### A table of distance to the site's neighbours and density of states near the Fermi level for point defects in crystals that contain molybdenum

What this table holds is the distance to the site's neighbours and density of states near the Fermi level of 8 point defects in crystals that contain molybdenum. None of it is measured: every value comes from PBEsol calculations run in VASP 6.6.1.

\begin{tabular}{lrrrr}
\hline
crystal & crystal structure & defect & mean distance to neighbours (Å) & DOS within 0.4 eV of the Fermi level (states/eV per atom) \\
\hline
Nb3Al2Mo3C4 & P-3m1 & 11.1\% Ti & 2.1522 & 0.416 \\
Ta3CrMo2N6 & P3m1 & 5.56\% O & 2.2397 & 0.464 \\
ZrMoN2 & P-6 & 11.1\% Pb & 2.3508 & 0.282 \\
AlNiCuMo & Pmmm & 12.5\% Ga & 2.6353 & 0.959 \\
WMoSi3Ge & P4mm & 8.33\% In, +0.75\% biaxial strain in the (001) plane & 2.7078 & 0.229 \\
Al10CoMo & R-3 & 2.5\% Zn & 2.7777 & 0.450 \\
MoAs2 & C2/m & 8.33\% Ta & 2.8028 & 0.400 \\
Mo3Sb7 & Im-3m & 7.14\% Sn & 2.9464 & 0.891 \\
\hline
\end{tabular}

Sorting by distance to the site's neighbours leaves the densities of states near the Fermi level scattered, so for this set there is no clear link between them. If you run down the column, AlNiCuMo with 12.5% Ga has the highest density of states near the Fermi level at 0.959 states/eV per atom, and WMoSi3Ge with 8.33% In has the lowest at 0.229 states/eV per atom.